Elastic constant C12, elastic constant C33, mean nearest-neighbour distance and elastic constant C11 of crystals that contain copper, calculated values

Below are 20 crystals that contain copper with their elastic constant C12, elastic constant C33, mean nearest-neighbour distance and elastic constant C11. The values were calculated with PET-OMat-S, using UPET.

```
crystal               C12 (GPa)  C33 (GPa)  mean nearest-neighbour distance (Å)  C11 (GPa)
CrCuAsBr (R3m)               34         85                                 2.41       71.1
TiCdCu2S4 (I-42m)            66         87                                 2.34       90.0
CuSn (NiAs type)             56         90                                 2.65      100.1
Cu5Se2S3 (R3m)               73        118                                 2.27       92.4
Cu2AuSn (P3m1)               91        127                                 2.63       83.5
TiCuSn2O6 (R3)               94        127                                 1.98      182.0
MgCuPBr (P4/mmm)             90        138                                 2.59       63.1
Mn3Cu3Sn2 (P4mm)             77        148                                 2.72      140.4
CoCu3Ag (I4mm)               82        153                                 2.55      212.4
CrInCuRu (P4mm)             123        167                                 2.59      128.5
Fe2Cu2SbAs (P4mm)            93        167                                 2.56      142.8
CoCuSi4 (R-3m)              114        179                                 2.33      186.1
GaCoCu2 (P4mm)              154        183                                 2.46      147.7
Al2Ni3Cu3 (P-4m2)           112        187                                 2.51      214.9
Co2NiCu4Pt (P4mm)            89        192                                 2.52      286.0
FeCo2Cu (P4/mmm)            133        205                                 2.51      240.9
CoCuW4 (R-3m)               208        207                                 2.43      264.0
Al6Cu3PtRu2 (P4/mmm)        120        207                                 2.60      210.4
Cu5Pt2 (R-3m)               122        262                                 2.59      289.0
Co3Cu5Ru2 (P-6m2)           117        288                                 2.54      286.7
```

In this table the mean nearest-neighbour distance and the elastic constant C33 show no clear relation. Of the crystals in the table, Mn3Cu3Sn2 has the largest mean nearest-neighbour distance, 2.72 Å, and TiCuSn2O6 the smallest mean nearest-neighbour distance, 1.98 Å. The mean nearest-neighbour distance of CoCu3Ag is 2.55 Å, that of Co3Cu5Ru2 2.54 Å, almost equal. Their elastic constants C33 differ clearly, 153 GPa against 288 GPa.